Effective hole mass, effective electron mass, density and minimum direct gap of crystals that contain oxygen

Below are 10 crystals that contain oxygen with their effective hole mass, effective electron mass, density and minimum direct gap. All values were calculated with r2SCAN using VASP 6.6.1.

| crystal | structure | hole mass (mₑ) | electron mass (mₑ) | density (g/cm³) | minimum direct gap (eV) |
|---|---|---|---|---|---|
| Al4GeO8 | C2/m | 4.448 | 0.4 | 3.989 | 4.825 |
| YHf2TaO8 | I-4 | 1.881 | 1.9 | 9.076 | 4.474 |
| Ba2SrTeO6 | R-3 | 3.672 | 0.5 | 6.115 | 4.376 |
| Ba3CaTa2O9 | P6_3/mmc | 2.804 | 0.9 | 6.780 | 4.171 |
| La2TaNbO8 | P2 | 1.936 | 2.4 | 6.823 | 4.163 |
| LiInO2 | I4_1/amd | 0.964 | 0.3 | 5.854 | 3.208 |
| WTeO6 | P2_1 | 1.362 | 0.5 | 6.508 | 2.177 |
| Zn2AgBO4 | I-42m | 1.445 | 0.3 | 6.238 | 1.806 |
| KScAg4O4 | I-4m2 | 1.882 | 0.4 | 6.218 | 1.457 |
| MgZnCdO3 | Cm | 0.738 | 0.2 | 5.236 | 1.245 |

Density ranges from 3.989 g/cm³ for Al4GeO8 to 9.076 g/cm³ for YHf2TaO8. Effective electron mass and density tend to rise together in this table. An exception: Al4GeO8, with effective electron mass 0.4 mₑ, has a density of 3.989 g/cm³, while LiInO2, with effective electron mass 0.3 mₑ, has 5.854 g/cm³. So Al4GeO8 has the larger effective electron mass, but its density is lower.

Caution: not every crystal here is known to be makeable, and some exist only on paper.